## Calculated longitudinal speed of sound and transverse speed of sound for crystals that contain aluminium

We look at 9 crystals that contain aluminium. Their longitudinal speed of sound and transverse speed of sound were calculated with MACE-MPA-0. The code was MACE.

| crystal | longitudinal speed of sound (km/s) | transverse speed of sound (km/s) |
|---|---|---|
| Al2SnO5 (Cmcm) | 7.74 | 4.121 |
| TiAlGa2O6 (R3) | 7.49 | 3.925 |
| YAl2InO6 (R3) | 7.32 | 3.870 |
| Al2Ru (Fddd) | 7.16 | 4.022 |
| AlGaBP3 (C222_1) | 6.81 | 3.731 |
| AlOs2Mo (Heusler) | 5.73 | 2.468 |
| LuScAl2O6 (P3m1) | 5.29 | 3.022 |
| TaAlPt2 (P4/mmm) | 4.57 | 2.262 |
| AlGa7Pt4 (P-43m) | 3.42 | 1.344 |

The highest transverse speed of sound in the table belongs to Al2SnO5. The lowest belongs to AlGa7Pt4. There is a tendency here. A higher longitudinal speed of sound mostly means a higher transverse speed of sound. TiAlGa2O6 and Al2Ru are one exception. The longitudinal speed of sound of TiAlGa2O6 is higher (7.49 km/s against 7.16 km/s). But its transverse speed of sound is lower (3.925 km/s against 4.022 km/s). Consider the 4 crystals that contain oxygen. On average their transverse speed of sound is 3.735 km/s. The remaining crystals average 2.765 km/s.